## Crystals that contain caesium: effective electron mass and band gap

The table lists the effective electron mass and band gap of 12 crystals that contain caesium, calculated with PBE in FLEUR. All structures had been relaxed with PBEsol first. No calculation is needed for the mean atomic mass: the formula gives it.

| crystal | structure | electron mass (mₑ) | band gap (eV) | mean atomic mass (u) |
|---|---|---|---|---|
| CsCl | rock salt | 0.41 | 5.050 | 84.2 |
| Cs2NaBr3 | P-3m1 | 0.36 | 4.138 | 88.1 |
| CsKCd2Cl6 | Fm-3m | 0.25 | 1.864 | 61.0 |
| Cs2TaNbO6 | P4/mmm | 0.42 | 1.404 | 63.6 |
| CsRbCd2Br6 | Fm-3m | 0.16 | 0.835 | 92.3 |
| CsF | rock salt | 0.41 | 5.569 | 76.0 |
| CsKICl | P4/mmm | 0.41 | 4.032 | 83.6 |
| CsRbO | half-Heusler | 0.34 | 1.705 | 78.1 |
| Cs3Sb | Fm-3m | 0.17 | 0.952 | 130.1 |
| CsRbF2 | P4/mmm | 0.43 | 6.161 | 64.1 |
| CsGeCl3 | cubic perovskite | 0.14 | 0.654 | 62.4 |
| CsPbCl3 | cubic perovskite | 0.26 | 1.937 | 89.3 |

In most pairs of crystals, the one with the larger effective electron mass also has the larger band gap. Cs2TaNbO6 goes against this: its effective electron mass is larger than that of Cs2NaBr3 (0.42 mₑ against 0.36 mₑ), yet its band gap is smaller (1.404 eV against 4.138 eV). At the extremes of band gap stand CsRbF2 with 6.161 eV and CsGeCl3 with 0.654 eV.